Net spin moment per atom, formation energy and volume per atom of crystals that contain molybdenum

The table lists the net spin moment per atom, formation energy and volume per atom of 11 crystals that contain molybdenum, calculated with PBE in VASP 6.6.1. The mean atomic mass depends only on the formula and is therefore not a calculated result.

<table>
<tr><th>crystal</th><th>net moment per atom (μB)</th><th>formation energy (eV/atom)</th><th>volume per atom (Å³)</th><th>mean atomic mass (u)</th></tr>
<tr><td>NbVMo2O10 (P4mm)</td><td>0.01</td><td>−2.227</td><td>14.6</td><td>35</td></tr>
<tr><td>V3Mo3C4 (Amm2)</td><td>0.00</td><td>−0.035</td><td>10.2</td><td>49</td></tr>
<tr><td>FeMo2B2 (Pmc2_1)</td><td>0.00</td><td>−0.453</td><td>10.5</td><td>54</td></tr>
<tr><td>Al4Ni15Mo (P4/mmm)</td><td>0.07</td><td>−0.372</td><td>11.4</td><td>54</td></tr>
<tr><td>CoMo3BC2 (Cmcm)</td><td>0.00</td><td>0.048</td><td>10.0</td><td>55</td></tr>
<tr><td>Ti3CoRuMo (P4mm)</td><td>0.05</td><td>−0.411</td><td>14.6</td><td>67</td></tr>
<tr><td>CoMo3 (R-3m)</td><td>0.00</td><td>0.205</td><td>14.7</td><td>87</td></tr>
<tr><td>Co3Ru3WMo (P3m1)</td><td>0.10</td><td>−0.012</td><td>13.1</td><td>95</td></tr>
<tr><td>TaCo5IrMo (Amm2)</td><td>0.22</td><td>−0.204</td><td>12.4</td><td>95</td></tr>
<tr><td>PtMoSe4 (Cmmm)</td><td>0.12</td><td>−0.136</td><td>22.4</td><td>101</td></tr>
<tr><td>TaCoMo (P3m1)</td><td>0.68</td><td>0.163</td><td>15.2</td><td>112</td></tr>
</table>

There is a tendency for the net spin moment per atom to be larger in crystals whose mean atomic mass is higher. The trend is broken by CoMo3 and Al4Ni15Mo. With 87 u, CoMo3 has a higher mean atomic mass than Al4Ni15Mo with 54 u, but the net spin moment per atom of CoMo3 (0.00 μB) is smaller than that of Al4Ni15Mo (0.07 μB). The same kind of exception occurs for FeMo2B2 and NbVMo2O10. Although FeMo2B2 has the higher mean atomic mass of the two (54 u against 35 u), its net spin moment per atom is smaller: 0.00 μB against 0.01 μB.